Work function, surface energy and mean nearest-neighbour distance of films with (100) faces

This entry covers 14 films with (100) faces. Their work function, surface energy and mean nearest-neighbour distance were calculated with PBEsol, using VASP 6.6.1.

| crystal | crystal structure | film | work function (eV) | surface energy (J/m²) | mean nearest-neighbour distance (Å) |
|---|---|---|---|---|---|
| InBi(100) | P4/nmm | 14.7 Å | 4.138 | 0.52 | 3.077 |
| CuSnO2(100) | I4mm | 5.8 Å | 4.926 | 0.59 | 1.981 |
| In3As2N(100) | I-4m2 | 6.1 Å | 4.643 | 0.65 | 2.392 |
| InAu2Sn(100) | Pmn2_1 | 6.1 Å | 4.354 | 0.77 | 2.752 |
| CoPtSiGe(100) | P2_1 | 14.3 Å | 4.742 | 0.94 | 2.354 |
| CsZr2As2(100) | I4/mmm | 4.5 Å | 3.142 | 0.98 | 2.812 |
| La2CuO4(100) | I4/mmm | 5.9 Å | 4.334 | 1.10 | 2.130 |
| ZrSiS(100) | P4/nmm | 3.5 Å | 4.694 | 1.25 | 2.419 |
| NiCu6(100) | C2/m | 12.4 Å | 4.725 | 1.83 | 2.463 |
| WO2(100) | rutile | 12.4 Å | 5.969 | 1.85 | 1.940 |
| Ni2SiGe(100) | Pmn2_1 | 8.4 Å | 4.801 | 1.92 | 2.275 |
| Ru2SiGe(100) | P2_1 | 14.3 Å | 4.660 | 2.06 | 2.422 |
| HfTi(100) | C2 | 14.4 Å | 3.743 | 2.20 | 2.816 |
| RuAs2(100) | Pnnm | 13.6 Å | 4.824 | 2.31 | 2.404 |

Of all entries, WO2(100) shows the largest work function (5.969 eV). The smallest work function belongs to CsZr2As2(100) (3.142 eV). Sorting by mean nearest-neighbour distance roughly sorts by work function in the opposite direction. The match is not exact.

NiCu6(100) and La2CuO4(100) do not fit the tendency. The mean nearest-neighbour distance is 2.463 Å for NiCu6(100) and 2.130 Å for La2CuO4(100). The work function is 4.725 eV for NiCu6(100) and 4.334 eV for La2CuO4(100), so the work function of NiCu6(100) is larger. The 3 crystals that contain oxygen have a mean work function of 5.076 eV. The others have a mean of 4.406 eV.